# Crystals of space group I-4: longitudinal speed of sound and elastic constant C33

The table below lists the longitudinal speed of sound and elastic constant C33 of 7 crystals of space group I-4, all calculated with SevenNet-l3i5 in SevenNet 0.13.0.

| crystal | longitudinal speed of sound (km/s) | C33 (GPa) |
|---|---|---|
| Si4GeC5 | 9.9 | 295.85 |
| Si4SnC5 | 9.2 | 287.40 |
| Si4PbC5 | 7.8 | 271.57 |
| MgCdPb2N4 | 4.4 | 128.66 |
| Mg4NbInO8 | 5.7 | 102.70 |
| GeCO4 | 5.4 | 95.73 |
| SiGePb2O8 | 4.3 | 93.41 |

When we compare the longitudinal speed of sound with the elastic constant C33, we see that a higher longitudinal speed of sound usually comes with a higher elastic constant C33. Mg4NbInO8 and MgCdPb2N4 depart from this pattern. The longitudinal speed of sound is higher for Mg4NbInO8 (5.7 km/s) than for MgCdPb2N4 (4.4 km/s), yet the elastic constant C33 of Mg4NbInO8, at 102.70 GPa, is lower than the 128.66 GPa found for MgCdPb2N4. Si4GeC5 comes out with the highest longitudinal speed of sound in the table, 9.9 km/s, while SiGePb2O8 has the lowest, 4.3 km/s.